## Numerical experiment: outward shift of the neighbours and density of states near the Fermi level of point defects in crystals that contain silicon

For each of 9 point defects in crystals that contain silicon, the outward shift of the neighbours and density of states near the Fermi level were calculated with r2SCAN in the unnamed plane-wave code and entered in the table below.

```
crystal,crystal structure,defect,mean outward shift of neighbours (Å),DOS within 0.4 eV of the Fermi level (states/eV per atom)
Si6GeSnC6,R3m,"C-on-Si antisite (site 2 of 6), cell of 42 atoms",-0.16,0.10
YNbBe2Si2,P-3m1,"Be vacancy, cell of 23 atoms",-0.12,0.26
Si2Ge3Sn,P3m1,"Si vacancy (site 2 of 2), cell of 23 atoms",-0.06,0.18
Nb10Si6C,P-31m,"Si vacancy, cell of 33 atoms",-0.02,0.46
LiRh2Si2,P4/mbm,"Rh vacancy, cell of 29 atoms",-0.02,0.25
CoSi2,fluorite,"Co vacancy, cell of 23 atoms",-0.01,0.32
Si5C3,P3m1,"Si vacancy (site 3 of 5), cell of 31 atoms",0.04,0.10
SiGe2Sn,Pmn2_1,"Ge-on-Si antisite, cell of 32 atoms",0.04,0.03
Pt8Si5Ge3,Pm,"Ge-on-Si antisite (site 2 of 4), cell of 32 atoms",0.05,0.25
```

Of the crystals in the table, the Ge-on-Si antisite in Pt8Si5Ge3 has the largest outward shift of the neighbours, at 0.05 Å, and the C-on-Si antisite in Si6GeSnC6 the smallest, at -0.16 Å. Whether the density of states near the Fermi level is high or low tells little about the outward shift of the neighbours of these crystals.